**Calculated effective hole mass and band gap for crystals of space group Amm2 that contain arsenic**

For 14 crystals of space group Amm2 that contain arsenic, effective hole mass and band gap were calculated with PBEsol using VASP. The results are tabulated below.

| crystal | hole mass (mₑ) | band gap (eV) |
|---|---|---|
| Al2GaInSbAs3 | 0.1 | 0.44 |
| Al3InAs4 | 0.2 | 1.11 |
| Al3BAs4 | 0.2 | 0.40 |
| Ca8Bi3AsO2 | 0.2 | 0.88 |
| Al4SbAs3 | 0.2 | 0.68 |
| Al2Ga2AsP3 | 0.2 | 1.23 |
| Al4As3P | 0.3 | 1.18 |
| B8SbAsP6 | 0.3 | 0.92 |
| Ca8BiAs3O2 | 0.3 | 1.07 |
| Al8As5P3 | 0.3 | 1.25 |
| Al2B2AsP3 | 0.3 | 0.35 |
| Li6SbAs | 0.5 | 0.44 |
| Sc2AlGaAs4 | 0.8 | 0.47 |
| KHf2AsO6 | 1.8 | 3.31 |

Of the crystals listed, KHf2AsO6 has the largest band gap (3.31 eV) and Al2B2AsP3 the smallest band gap (0.35 eV). No clear link between the band gap and the effective hole mass appears here. The 3 crystals that contain oxygen have a mean band gap of 1.75 eV, the others one of 0.77 eV. Not all of these crystals are necessarily possible to make. Calculations like these do not decide this, and some exist only on paper.